# Computed formation energy and density of crystals that contain silicon

The following table gives calculated formation energy and density for 11 crystals that contain silicon. The calculations used PBE as implemented in the unnamed plane-wave code. The column for mean atomic mass reflects only the formula of each crystal, not any calculated property.

```
crystal              formation energy (eV/atom)  mean atomic mass (u)  density (g/cm³)
Y5Si3H (P6_3/mcm)                        -0.743                  58.9              4.5
YNbBe2Si2 (P-3m1)                        -0.560                  42.7              4.7
La2Fe3Ru3Si4 (P2/m)                      -0.541                  71.7              7.5
Pt8SiGe3 (P4/mmm)                        -0.473                 150.6             14.9
TiNi4Si3 (R3)                            -0.460                  45.9              6.3
HfTi2Ta2Si5 (R3m)                        -0.312                  77.7              7.5
SiGe6Sn5 (P31m)                           0.053                  88.1              5.1
Si9C (R3m)                                0.188                  26.5              2.4
SiGe2Pb (P1)                              0.213                  95.1              5.8
SiGe3Pb2 (P3m1)                           0.216                 110.1              6.4
Ta2SiGe4Pb (P-42m)                        0.657                 111.0              6.9
```

Pt8SiGe3 shows the highest density in the table (14.9 g/cm³), while Si9C shows the lowest density (2.4 g/cm³). On the whole, the mean atomic mass increases with the density, though the trend admits exceptions. La2Fe3Ru3Si4 has a higher density than SiGe2Pb (7.5 g/cm³ against 5.8 g/cm³), yet its mean atomic mass is lower, at 71.7 u against 95.1 u. The lower density of SiGe2Pb compared with La2Fe3Ru3Si4 follows entirely from its larger volume per atom, 27.1 Å³ against 15.9 Å³, which outweighs its heavier atoms. Likewise, HfTi2Ta2Si5 and SiGe3Pb2 do not follow the pattern. With 7.5 g/cm³, HfTi2Ta2Si5 has the higher density of the two, compared with 6.4 g/cm³ for SiGe3Pb2, yet the mean atomic mass of HfTi2Ta2Si5 (77.7 u) is lower than that of SiGe3Pb2 (110.1 u). Although its atoms are heavier, SiGe3Pb2 is the less dense of the two because they take up more room, with a volume per atom of 28.4 Å³ against 17.3 Å³ for HfTi2Ta2Si5. The density hardly distinguishes TiNi4Si3 from SiGe3Pb2, at 6.3 g/cm³ and 6.4 g/cm³, whereas the mean atomic mass differs clearly: 45.9 u against 110.1 u.